### Computed Young's modulus and elastic constant C44 across crystals that contain nitrogen

Table of Young's modulus and elastic constant C44, calculated with PET-MAD-S 1.6 in UPET, covering 14 crystals that contain nitrogen.

\begin{tabular}{lrr}
\hline
crystal & Young's modulus (GPa) & C44 (GPa) \\
\hline
La2BrNF2 (P-6m2) & 63.80 & 9.32 \\
SrLiN (P4\_2/mmc) & 78.34 & 26.45 \\
Ca3Zr3In2N2 (P-4m2) & 143.42 & 60.28 \\
GaBSbN (P3m1) & 146.14 & 32.32 \\
ZrNb3N4 (R-3m) & 232.49 & 159.35 \\
Nb4CN2 (I4/mmm) & 264.86 & 83.26 \\
Y2GaInN4 (P4/mmm) & 270.69 & 106.34 \\
Y2Sc4InN7 (R3m) & 309.78 & 118.89 \\
ScInN2 (P-3m1) & 312.74 & 110.32 \\
Y2Sc5GaN8 (P4/mmm) & 326.04 & 136.82 \\
Hf2TiC2N (I4mm) & 412.64 & 149.82 \\
ZrHfNb2N4 (P-6m2) & 428.37 & 162.79 \\
WMo2N3 (P-3m1) & 444.68 & 238.48 \\
SiGe5N8 (F-43m) & 448.38 & 245.81 \\
\hline
\end{tabular}

Where the elastic constant C44 is higher, the Young's modulus tends to be higher as well. ZrNb3N4 goes against this: its elastic constant C44 is higher than that of ScInN2 (159.35 GPa against 110.32 GPa), yet its Young's modulus of 232.49 GPa is lower than the 312.74 GPa of ScInN2. The highest Young's modulus in the table is that of SiGe5N8 (448.38 GPa), the lowest that of La2BrNF2 (63.80 GPa).